### Crystals of three elements: band gaps

In this section we compare 12 crystals of three elements. With PBE0 in VASP 6.6.1, we calculate their band gaps, which the table lists. We first relax all structures with PBE and then carry out the calculations on them. We obtain the mean atomic mass from the formula, not from the calculations.

| crystal | structure | mean atomic mass (u) | band gap (eV) |
|---|---|---|---|
| HfSiO4 | Pmc2_1 | 45.10 | 7.082 |
| HfSiO4 | P-3m1 | 45.10 | 6.001 |
| Al5BN6 | P1 | 19.15 | 5.633 |
| HfTiO4 | I-4m2 | 48.39 | 4.393 |
| Mg2Sn3O8 | P6_3mc | 40.98 | 4.314 |
| SiSn3O8 | R-3 | 42.68 | 3.328 |
| Zn4CdS5 | R3m | 53.42 | 3.294 |
| NaLiS2 | P3m1 | 23.51 | 2.991 |
| Sc2GaN3 | I4/mmm | 33.61 | 2.281 |
| HfTiS4 | Pc | 59.10 | 1.839 |
| CaMgSi | half-Heusler | 30.82 | 1.773 |
| YSc2N3 | Immm | 36.81 | 1.650 |

- For this set of crystals, knowing the band gap tells us little about the mean atomic mass.
- Averaged over the 5 crystals that contain oxygen, the band gap is 5.024 eV. For the remaining crystals, the mean is 2.780 eV.
- At 7.082 eV, the band gap of HfSiO4 (Pmc2_1) is the largest band gap in the table. The smallest band gap belongs to YSc2N3, with 1.650 eV.